Calculations with B3LYP, carried out in VASP, provided the band gaps of the 8 crystals that contain iodine given in the table. The geometries were not relaxed in these calculations but had been optimized earlier with PBE. The mean atomic mass is given for reference and is derived from the chemical formula alone.

| crystal | band gap (eV) | mean atomic mass (u) |
|---|---|---|
| Cs2SnICl5 (I4mm) | 2.954 | 76.5 |
| Cs2SnI3Cl3 (Fmm2) | 1.994 | 96.8 |
| NaCuAg2I4 (P-42m) | 3.055 | 101.2 |
| RbI (CsCl type) | 4.732 | 106.2 |
| Cs2SnI4Cl2 (I4/mmm) | 1.755 | 107.0 |
| Cs2MnNiI6 (P-3m1) | 2.575 | 114.1 |
| Cs2SnI6 (Fm-3m) | 1.353 | 127.3 |
| CsI (CsCl type) | 5.081 | 129.9 |

Of the crystals listed, CsI has the largest band gap (5.081 eV) and Cs2SnI6 the smallest band gap (1.353 eV). The band gap does not follow the mean atomic mass in any clear way for these crystals. Among the crystals in the table, 4 contain tin. Their mean band gap is 2.014 eV, while that of the others is 3.861 eV. The mean atomic mass of RbI is 106.2 u, close to the 107.0 u of Cs2SnI4Cl2, whereas the band gap is 4.732 eV for RbI and 1.755 eV for Cs2SnI4Cl2.